### Calculated lattice parameter a and density of crystals of space group I-42d that contain phosphorus

For this part of the work we calculated the lattice parameter a and density of 6 crystals of space group I-42d that contain phosphorus, using MS1 as implemented in VASP, and the results are collected in the table below. The column for mean atomic mass is derived from the formulas alone and required no calculation.

\begin{tabular}{lrrr}
\hline
crystal & mean atomic mass (u) & a (Å) & density (g/cm³) \\
\hline
CdSiP2 & 50.61 & 5.6948 & 3.940 \\
MgGeP2 & 39.72 & 5.7519 & 2.982 \\
CdSnP2 & 73.27 & 5.9544 & 4.715 \\
SiSnP2 & 52.19 & 6.5755 & 4.009 \\
SiPbP2 & 74.31 & 6.6818 & 5.428 \\
GePbP2 & 85.44 & 6.7538 & 5.900 \\
\hline
\end{tabular}

On the whole, crystals with a higher density also tend to have a larger lattice parameter a, although the trend is not without exceptions. The comparison between CdSiP2 and MgGeP2 runs the other way. Although the density of CdSiP2 is higher, at 3.940 g/cm³ against 2.982 g/cm³, its lattice parameter a is smaller, at 5.6948 Å against 5.7519 Å. The largest lattice parameter a in the table belongs to GePbP2 (6.7538 Å), and the smallest to CdSiP2 (5.6948 Å).